Results for crystals of four elements: Young's modulus, elastic constant C12 and Poisson's ratio

The table lists the Young's modulus, elastic constant C12 and Poisson's ratio of 11 crystals of four elements, calculated with PBEsol in ABINIT 10.8.3.

| crystal | Young's modulus (GPa) | C12 (GPa) | Poisson's ratio |
|---|---|---|---|
| AlBAsN (R3m) | 254 | 71.7 | 0.22 |
| Zn2CdTeS2 (P3m1) | 62 | 42.9 | 0.33 |
| ScAlGaN3 (P3m1) | 357 | 128.7 | 0.24 |
| MgZn2TeS2 (P3m1) | 64 | 41.1 | 0.32 |
| ScAlIn2N4 (R-3m) | 296 | 129.9 | 0.26 |
| RbKIBr (P4/mmm) | 16 | 13.9 | 0.29 |
| MgPb2SeS2 (P-3m1) | 80 | 41.7 | 0.29 |
| Cs2YAgCl6 (Fm-3m) | 20 | 19.8 | 0.38 |
| LiMgAgSn (F-43m) | 52 | 55.4 | 0.35 |
| ZrTaCN (P4/mmm) | 479 | 245.9 | 0.24 |
| Al2BAs2P (P3m1) | 130 | 47.9 | 0.25 |

The Poisson's ratio ranges from 0.22 for AlBAsN to 0.38 for Cs2YAgCl6. On the whole, a higher Poisson's ratio goes with a lower Young's modulus. Zn2CdTeS2 and RbKIBr go against this tendency: Zn2CdTeS2 has the higher Poisson's ratio of the two (0.33 against 0.29), yet its Young's modulus, 62 GPa, is higher than that of RbKIBr, 16 GPa. Averaged over the 4 crystals that contain nitrogen, the Poisson's ratio is 0.24. Over the remaining crystals it is 0.32.